# Table of density of states at the Fermi level, mean nearest-neighbour distance and bulk modulus for crystals that contain carbon

The table lists the density of states at the Fermi level, mean nearest-neighbour distance and bulk modulus of 6 crystals that contain carbon, calculated with PBE in VASP.

| crystal | structure | DOS at the Fermi level (states/eV per atom) | mean nearest-neighbour distance (Å) | bulk modulus (GPa) |
|---|---|---|---|---|
| ZrC | rock salt | 0.15 | 2.3551 | 222.94 |
| TaC | rock salt | 0.32 | 2.2395 | 326.41 |
| VC | rock salt | 0.57 | 2.0789 | 306.61 |
| Si3C | P-4m2 | 0.11 | 2.0683 | 122.48 |
| Fe4C | Pm-3m | 1.21 | 2.0383 | 220.89 |
| Si3C | R3m | 0.18 | 2.0310 | 95.44 |

TaC marks the upper end of the bulk modulus range with 326.41 GPa, and Si3C (R3m) the lower end with 95.44 GPa. The mean nearest-neighbour distance follows the bulk modulus in most cases: a higher bulk modulus, a larger mean nearest-neighbour distance. Compare TaC and ZrC: bulk modulus 326.41 GPa and 222.94 GPa, mean nearest-neighbour distance 2.2395 Å and 2.3551 Å. Despite the higher bulk modulus, TaC has the smaller mean nearest-neighbour distance.